This exercise uses 16 crystals that contain sulfur. Their densities of states near the Fermi level come from calculations with rSCAN in VASP 6.6.1. The atomic positions and cells had already been relaxed with r2SCAN. Unlike the other values, the mean atomic mass follows directly from the formula.

```
crystal	structure	mean atomic mass (u)	DOS within 0.2 eV of the Fermi level (states/eV per atom)
CdPbSeS	P4/mmm	107.7	0.12
ZnHgTeS	R3m	106.4	0.05
CdSn4Te3S2	I4mm	103.4	0.15
Ag8S	F-43m	99.4	0.16
Ag8S	Immm	99.4	0.16
Cu2HgPbS4	I-42m	82.9	0.24
Ga2TeS	P4/mmm	74.8	0.33
ZnCuTeS	R3m	72.1	0.39
ZnCu2PbS4	I-42m	66.0	0.26
TaNbS5	Pm	62.0	0.54
WMoS6	P4mm	59.0	0.23
NbMoS3	P2_1/m	57.0	0.33
Cu4AgS4	P-3m1	54.5	0.24
NaCu4S4	P-3m1	45.0	0.25
VS	Pnma	41.5	0.88
Na4MnSN2	P4/mmm	25.9	0.24
```

Crystals with a higher density of states near the Fermi level mostly have a lower mean atomic mass. Not every pair follows the trend. Take ZnCuTeS and Na4MnSN2, with a density of states near the Fermi level of 0.39 states/eV per atom and 0.24 states/eV per atom. The mean atomic mass values are 72.1 u and 25.9 u. So the mean atomic mass of ZnCuTeS is higher, against the trend. A calculation like this does not show that a crystal can be made. Some of these crystals exist only on paper.